For 8 crystals of four elements I ran LDA calculations in SIESTA. The table shows the resulting minimum direct gaps. The structures were relaxed beforehand with PBEsol, not with the method used for these values. The mean atomic mass column comes straight from the chemical formula, not from the calculations.

| crystal | minimum direct gap (eV) | mean atomic mass (u) |
|---|---|---|
| Ga2SiGeO7 (Cm) | 2.62 | 32.01 |
| YAl2InN4 (I-4m2) | 1.08 | 39.21 |
| AlGaB2N4 (P3m1) | 3.11 | 21.79 |
| Ba2TaBiO6 (Amm2) | 0.75 | 76.06 |
| K2TaNbO6 (P4/mmm) | 1.85 | 44.80 |
| AlIn2SbP2 (I-4m2) | 0.39 | 73.39 |
| CaHfMoO6 (P312) | 2.75 | 45.61 |
| AlIn3Cu4O8 (P2/m) | 0.64 | 47.10 |

- I see a tendency for a larger minimum direct gap to come with a lower mean atomic mass, with a few entries that don't follow it.
- I'd point to CaHfMoO6 and YAl2InN4 as one exception. The minimum direct gap is 2.75 eV for CaHfMoO6 and 1.08 eV for YAl2InN4, while the mean atomic mass is 45.61 u for CaHfMoO6 and 39.21 u for YAl2InN4, so the mean atomic mass of CaHfMoO6 is higher despite its larger minimum direct gap.
- The 3 crystals that contain indium have a mean minimum direct gap of 0.70 eV, the others one of 2.22 eV.